For 9 crystals of space group R3m, the table gives the elastic constant C33, longitudinal speed of sound, Poisson's ratio and elastic constant C13 as calculated with PET-OMat-S+D3(BJ). The calculations were run in UPET.

| crystal | C33 (GPa) | longitudinal speed of sound (km/s) | Poisson's ratio | C13 (GPa) |
|---|---|---|---|---|
| Sc2AlIn2N5 | 400.33 | 7.63 | 0.241 | 90.8 |
| GaAlP2 | 169.59 | 6.79 | 0.257 | 42.3 |
| Zn3CdSeS3 | 117.55 | 4.71 | 0.326 | 41.8 |
| MgCdSe2 | 77.47 | 3.93 | 0.366 | 35.3 |
| Al7Sb3As4 | 125.10 | 5.17 | 0.278 | 34.8 |
| Ga7Sb3As4 | 116.20 | 4.32 | 0.262 | 29.6 |
| In7Sb3As4 | 86.25 | 3.62 | 0.319 | 28.2 |
| Al5BiSb4 | 99.91 | 4.35 | 0.276 | 27.8 |
| MgHgTe2 | 56.87 | 3.00 | 0.363 | 25.9 |

The elastic constant C13 ranges from 25.9 GPa for MgHgTe2 to 90.8 GPa for Sc2AlIn2N5. In this table, a higher elastic constant C13 mostly goes along with a higher longitudinal speed of sound. This does not hold for MgCdSe2 and Al5BiSb4. Although MgCdSe2 has the higher elastic constant C13 of the two (35.3 GPa against 27.8 GPa), its longitudinal speed of sound is lower, at 3.93 km/s against 4.35 km/s. The crystals GaAlP2 and Zn3CdSeS3 have nearly the same elastic constant C13, 42.3 GPa and 41.8 GPa, but clearly different values of the longitudinal speed of sound, 6.79 km/s and 4.71 km/s. A steady fall in the elastic constant C13 is seen in the series Al7Sb3As4 34.8 GPa, Ga7Sb3As4 29.6 GPa, In7Sb3As4 28.2 GPa, where one element is replaced by the next one down its group.